### Crystals that contain aluminium: band gap and formation energy

This table records the band gap and formation energy calculated for 20 crystals that contain aluminium. VASP was used with r2SCAN throughout. The mean atomic mass was obtained from the formula of each crystal, not from the calculations.

<table>
<tr><th>crystal</th><th>structure</th><th>band gap (eV)</th><th>formation energy (eV/atom)</th><th>mean atomic mass (u)</th></tr>
<tr><td>YAl3F12</td><td>Im-3m</td><td>8.0</td><td>-3.955</td><td>24.9</td></tr>
<tr><td>LaAl2BiO6</td><td>P4/nbm</td><td>3.4</td><td>-2.981</td><td>49.8</td></tr>
<tr><td>HfAl2PbO6</td><td>I-42m</td><td>2.8</td><td>-2.862</td><td>53.6</td></tr>
<tr><td>ScAlN2</td><td>P-6m2</td><td>2.2</td><td>-1.648</td><td>25.0</td></tr>
<tr><td>Al5GaAs5P</td><td>Cm</td><td>1.7</td><td>-0.618</td><td>50.9</td></tr>
<tr><td>Al2B3P2N3</td><td>Cm</td><td>1.1</td><td>-0.679</td><td>19.0</td></tr>
<tr><td>Al3Ga5P4N4</td><td>P1</td><td>0.8</td><td>-0.602</td><td>38.1</td></tr>
<tr><td>Y6ScAlN8</td><td>P2/m</td><td>0.6</td><td>-1.857</td><td>44.8</td></tr>
<tr><td>Al4As2PN</td><td>Cm</td><td>0.4</td><td>-0.655</td><td>37.8</td></tr>
<tr><td>Al4Ni5Cu</td><td>P4/mmm</td><td>0.0</td><td>-0.558</td><td>46.5</td></tr>
<tr><td>Al4Sb2PN</td><td>R3m</td><td>0.0</td><td>-0.241</td><td>49.6</td></tr>
<tr><td>Al8Sb3P2N3</td><td>P3m1</td><td>0.0</td><td>-0.364</td><td>42.8</td></tr>
<tr><td>AlMo</td><td>Cmmm</td><td>0.0</td><td>-0.162</td><td>61.5</td></tr>
<tr><td>AlIn4BBi4P2</td><td>C222</td><td>0.0</td><td>0.074</td><td>116.2</td></tr>
<tr><td>Al4Ni3Pt</td><td>P4/mmm</td><td>0.0</td><td>-0.765</td><td>59.9</td></tr>
<tr><td>Al6AuSn</td><td>P4/mmm</td><td>0.0</td><td>0.072</td><td>59.7</td></tr>
<tr><td>Al3Sb2As4P</td><td>Imm2</td><td>0.0</td><td>-0.108</td><td>65.5</td></tr>
<tr><td>BaAl2Pb3Bi2O12</td><td>I4mm</td><td>0.0</td><td>-1.792</td><td>71.1</td></tr>
<tr><td>Al2GaIn5Sb2N6</td><td>Pm</td><td>0.0</td><td>-0.388</td><td>64.1</td></tr>
<tr><td>AlGa2In2Sb5</td><td>R3m</td><td>0.0</td><td>-0.215</td><td>100.5</td></tr>
</table>

Of the crystals in the table, AlIn4BBi4P2 had the highest formation energy, at 0.074 eV/atom, and YAl3F12 the lowest, at -3.955 eV/atom. Where the formation energy was higher, the band gap was usually smaller.

The tendency did not hold for Al3Ga5P4N4 and BaAl2Pb3Bi2O12. Al3Ga5P4N4 had a formation energy of -0.602 eV/atom and a band gap of 0.8 eV, while BaAl2Pb3Bi2O12 had -1.792 eV/atom and 0.0 eV, so the higher formation energy came with the larger band gap. Of the crystals in the table, 3 contain oxygen. Their formation energy averaged -2.545 eV/atom, whereas the others averaged -0.745 eV/atom.